Below you will find 10 crystals that contain bromine. Their band gaps were calculated with GLLB-SC, and GPAW was the program used. One detail to keep in mind is that the crystal structures were relaxed with PBE before these calculations were made. Unlike the other columns, the mean atomic mass comes from the formula alone, not from the calculations.

| crystal | structure | band gap (eV) | mean atomic mass (u) |
|---|---|---|---|
| PbIBr | P4/nmm | 2.9 | 138.0 |
| PbBr2 | rutile | 4.4 | 122.3 |
| CsPbBr3 | cubic perovskite | 3.2 | 116.0 |
| CsTlBr3 | Fm-3m | 0.9 | 115.4 |
| RbTl5BrCl5 | Pmmm | 4.7 | 113.7 |
| CsSrBr3 | P1 | 8.1 | 92.0 |
| CsGeBr3 | R3m | 2.5 | 89.1 |
| K2SnBr6 | Fm-3m | 2.7 | 75.1 |
| CuBr | wurtzite | 2.1 | 71.7 |
| PBrF4 | P4/nmm | 5.4 | 31.1 |

A first guess might be that band gap and mean atomic mass go together, but in this table they show no clear relation. Looking down the column, CsSrBr3 has the largest band gap in the table (8.1 eV), while CsTlBr3 has the smallest (0.9 eV).